Values of minimum direct gap, ionisation energy and electron affinity in films with (11-20) faces

This entry gives the calculated minimum direct gap, ionisation energy and electron affinity for 13 films with (11-20) faces, obtained with PBE+D3(BJ) in CP2K. The crystal structures come from an earlier relaxation with a different method, PBE.

| crystal | crystal structure | film | minimum direct gap (eV) | ionisation energy (eV) | electron affinity (eV) |
|---|---|---|---|---|---|
| Ga3SbAs2(11-20) | P3m1 | 8.4 Å | 1.0 | 4.68 | 3.796 |
| ZnCdSe2(11-20) | P3m1 | 8.4 Å | 1.7 | 5.87 | 4.142 |
| In2BSb2P(11-20) | P3m1 | 8.4 Å | 0.7 | 4.53 | 4.181 |
| Al3In2Sb4As(11-20) | R3m | 8.9 Å | 1.2 | 4.83 | 3.954 |
| ZnHgS2(11-20) | R3m | 6.0 Å | 1.5 | 5.93 | 4.406 |
| Al2Ga2C3(11-20) | R-3m | 5.0 Å | 0.5 | 4.72 | 4.429 |
| In2BAs3(11-20) | P3m1 | 4.1 Å | 1.5 | 5.28 | 3.815 |
| ZnCdTeSe(11-20) | P3m1 | 4.4 Å | 2.4 | 5.77 | 3.408 |
| In2TeC(11-20) | R3m | 4.0 Å | 1.3 | 5.01 | 3.965 |
| CsBiF6(11-20) | R-3 | 12.4 Å | 2.7 | 9.52 | 6.855 |
| LiCl(11-20) | wurtzite | 13.7 Å | 5.8 | 7.74 | 1.907 |
| GaAlAs2(11-20) | R3m | 8.1 Å | 1.4 | 5.15 | 4.037 |
| GaInSbAs(11-20) | R3m | 8.8 Å | 0.7 | 4.65 | 3.909 |

CsBiF6(11-20) shows the highest ionisation energy in the table, at 9.52 eV, while In2BSb2P(11-20) shows the lowest ionisation energy, at 4.53 eV. The ionisation energy and the minimum direct gap mostly rise together: a higher ionisation energy usually comes with a larger minimum direct gap. One exception involves ZnHgS2(11-20) and ZnCdTeSe(11-20). The ionisation energy of ZnHgS2(11-20) (5.93 eV) exceeds that of ZnCdTeSe(11-20) (5.77 eV), while its minimum direct gap (1.5 eV) is smaller than that of ZnCdTeSe(11-20) (2.4 eV). Averaged over the 4 crystals that contain antimony, the ionisation energy is 4.67 eV. The remaining crystals average 6.11 eV.